### Outward shift of the neighbours, maximum shift of a host atom and defect formation energy for a set of point defects in crystals that contain indium

This table holds calculated values of the outward shift of the neighbours, maximum shift of a host atom and defect formation energy for 12 point defects in crystals that contain indium. All calculations used MACE-MPA-0 and were run in MACE 0.3.16.

```
crystal     crystal structure                                                                 defect  mean outward shift of neighbours (Å)  max. shift of a host atom (Å)  defect formation energy (eV)
MgAlInO4                 Imma                                           Al vacancy, cell of 27 atoms                                   0.3                          0.383                         10.74
Al2GaInO6                  Cm                             O vacancy (next to 1 Ga), cell of 29 atoms                                  -0.3                          0.301                          4.20
Al3Ga2InN6               P3m1                      Ga-on-Al antisite (site 3 of 3), cell of 36 atoms                                   0.1                          0.060                          1.84
InBSbAs                  P3m1                                    Sb-on-As antisite, cell of 36 atoms                                   0.2                          0.181                          0.68
AlInBiAs                   Pm                      Bi-on-In antisite (site 1 of 2), cell of 32 atoms                                   0.1                          0.304                          0.69
Al2Ga3InN6                 R3                              N vacancy (site 1 of 4), cell of 23 atoms                                   0.0                          0.149                          3.59
AlInPt                  I-4m2  In vacancy, +3.6% biaxial strain in the (001) plane, cell of 23 atoms                                  -0.1                          0.137                          2.04
InBAsP                   P3m1                                     As-on-P antisite, cell of 36 atoms                                   0.0                          0.103                          0.47
Y3Al2InN6                P31m                                           Al vacancy, cell of 35 atoms                                   0.5                          0.591                          6.15
Ga2InAs3                 Pmm2                             Ga vacancy (site 2 of 3), cell of 23 atoms                                  -0.3                          0.394                          2.27
InAlN2                     Cm                             In vacancy (site 1 of 3), cell of 35 atoms                                   0.1                          0.330                          4.82
Al2GaInN4                  Pm                                    Al-on-Ga antisite, cell of 32 atoms                                  -0.1                          0.061                         -1.87
```

The largest maximum shift of a host atom belongs to the Al vacancy in Y3Al2InN6, at 0.591 Å. The smallest belongs to the Ga-on-Al antisite in Al3Ga2InN6, at 0.060 Å. The defect formation energy and the maximum shift of a host atom broadly follow each other in this table: where one is higher, the other is mostly larger. Against the tendency, the maximum shift of a host atom of the N vacancy in Al2Ga3InN6 is smaller than that of the Bi-on-In antisite in AlInBiAs (0.149 Å against 0.304 Å), even though the N vacancy in Al2Ga3InN6 has the higher defect formation energy (3.59 eV against 0.69 eV). All defects here are neutral. Their energies refer to atoms exchanged with the pure elements.